# Crystals of space group Cmmm and their calculated Poisson's ratio, bulk modulus, Debye temperature and density

This table covers 6 crystals of space group Cmmm. For each crystal it gives the Poisson's ratio, bulk modulus, Debye temperature and density. The values come from calculations with PBEsol, run in VASP 6.6.1.

```json
[
  {"crystal": "Ge4TeSe3", "Poisson's ratio": 0.202, "bulk modulus (GPa)": 63.26, "elastic Debye temperature (K)": 325, "density (g/cm³)": 6.026},
  {"crystal": "AlW", "Poisson's ratio": 0.323, "bulk modulus (GPa)": 209.46, "elastic Debye temperature (K)": 363, "density (g/cm³)": 11.602},
  {"crystal": "Mg5ZnSe6", "Poisson's ratio": 0.232, "bulk modulus (GPa)": 67.51, "elastic Debye temperature (K)": 377, "density (g/cm³)": 4.589},
  {"crystal": "SrLaCu4Si4", "Poisson's ratio": 0.243, "bulk modulus (GPa)": 106.37, "elastic Debye temperature (K)": 433, "density (g/cm³)": 5.888},
  {"crystal": "Ir3RuO8", "Poisson's ratio": 0.344, "bulk modulus (GPa)": 297.52, "elastic Debye temperature (K)": 477, "density (g/cm³)": 10.591},
  {"crystal": "HfSiGe2O8", "Poisson's ratio": 0.263, "bulk modulus (GPa)": 236.10, "elastic Debye temperature (K)": 685, "density (g/cm³)": 6.811}
]
```

- No crystal in the table has a density above that of AlW, which is 11.602 g/cm³. None has a density below that of Mg5ZnSe6, which is 4.589 g/cm³.
- In most cases, the crystal with the higher Poisson's ratio also has the higher density.
- Mg5ZnSe6 and Ge4TeSe3 go against this tendency. The Poisson's ratio of Mg5ZnSe6 is higher, at 0.232 against 0.202. Yet its density is lower, at 4.589 g/cm³ against 6.026 g/cm³.